For 14 crystals with the half-Heusler structure we calculated the transverse speed of sound and lattice parameter a with PET-OMat-S in UPET. The values are set out in the following table.

```
crystal  transverse speed of sound (km/s)   a (Å)
NbFeP                                3.82  5.5743
ScPdSb                               2.66  6.3797
GdNiSb                               2.53  6.4051
NbInPt                               2.31  6.2851
ZrGaAu                               2.25  6.3036
LaNiBi                               2.05  6.7344
CoRuSi                               2.02  5.4973
ThPtSn                               1.92  6.8154
VPtSi                                1.88  5.8232
LaPtSb                               1.81  6.8618
MnPtAs                               1.67  6.0095
VOsSb                                1.53  6.0859
YPtSn                                1.29  6.6569
AlGaAu                               1.27  6.1126
```

The transverse speed of sound and the lattice parameter a do not appear to be related in any consistent way here. Of the crystals listed, LaPtSb has the largest lattice parameter a (6.8618 Å) and CoRuSi the smallest (5.4973 Å).